# Table of volume per atom and density for crystals of the NiAs type

For 12 crystals of the NiAs type, volume per atom and density were calculated with PBE using the unnamed plane-wave code. The results are given below. The column for mean atomic mass is derived from the composition alone.

\begin{tabular}{lrrr}
\hline
crystal & mean atomic mass (u) & volume per atom (Å³) & density (g/cm³) \\
\hline
KBr & 59.50 & 37.83 & 2.6 \\
PbTe & 167.40 & 36.00 & 7.7 \\
CdTe & 120.00 & 29.08 & 6.9 \\
BaO & 76.66 & 20.91 & 6.1 \\
MgW & 104.07 & 17.31 & 10.0 \\
SrO & 51.81 & 17.30 & 5.0 \\
TaSi & 104.52 & 16.03 & 10.8 \\
NbP & 61.94 & 15.99 & 6.4 \\
CaO & 28.04 & 14.22 & 3.3 \\
AlRu & 64.03 & 14.15 & 7.5 \\
BSe & 44.89 & 13.47 & 5.5 \\
MgO & 20.15 & 9.93 & 3.4 \\
\hline
\end{tabular}

The largest volume per atom in the table belongs to KBr (37.83 Å³), the smallest to MgO (9.93 Å³). On the whole, volume per atom follows mean atomic mass. Entries with a higher mean atomic mass mostly show a larger volume per atom. Compare TaSi (mean atomic mass 104.52 u, volume per atom 16.03 Å³) with KBr (mean atomic mass 59.50 u, volume per atom 37.83 Å³). Here the crystal with the higher mean atomic mass has the smaller volume per atom. The comparison of AlRu with SrO gives a further deviation. Although the mean atomic mass of AlRu is higher (64.03 u against 51.81 u), the volume per atom of AlRu is smaller (14.15 Å³ against 17.30 Å³). For MgO 9.93 Å³, CaO 14.22 Å³, SrO 17.30 Å³, BaO 20.91 Å³, which differ only in one element taken from successive periods of the same group, each step down the group raises the volume per atom.